For 7 crystals that contain tellurium we calculated the mean nearest-neighbour distance, shear modulus and elastic constant C12 with PET-OMat-S, using UPET 0.3.1. The results are collected in the table below.

| crystal | structure | mean nearest-neighbour distance (Å) | shear modulus (GPa) | C12 (GPa) |
|---|---|---|---|---|
| InAuTe2 | R3m | 2.785 | 10.72 | 42.7 |
| CaMn3Te4 | P-3m1 | 2.925 | 20.51 | 28.1 |
| Cd5Te2S3 | I-4m2 | 2.670 | 15.48 | 25.1 |
| Sc3Te3N | P-62m | 2.442 | 16.26 | 31.6 |
| ScTe | NiAs type | 2.962 | 31.53 | 38.9 |
| MgCd2Te3 | I-4m2 | 2.844 | 12.58 | 19.8 |
| AlTe | rock salt | 2.929 | 28.63 | 31.9 |

The mean nearest-neighbour distance spans a range from 2.442 Å for Sc3Te3N up to 2.962 Å for ScTe. Sorting by mean nearest-neighbour distance and by shear modulus gives broadly similar orders, since crystals with a larger mean nearest-neighbour distance tend to have a higher shear modulus. A counterexample: InAuTe2 (mean nearest-neighbour distance 2.785 Å, shear modulus 10.72 GPa) and Sc3Te3N (mean nearest-neighbour distance 2.442 Å, shear modulus 16.26 GPa). The mean nearest-neighbour distance of InAuTe2 is larger, yet its shear modulus is lower.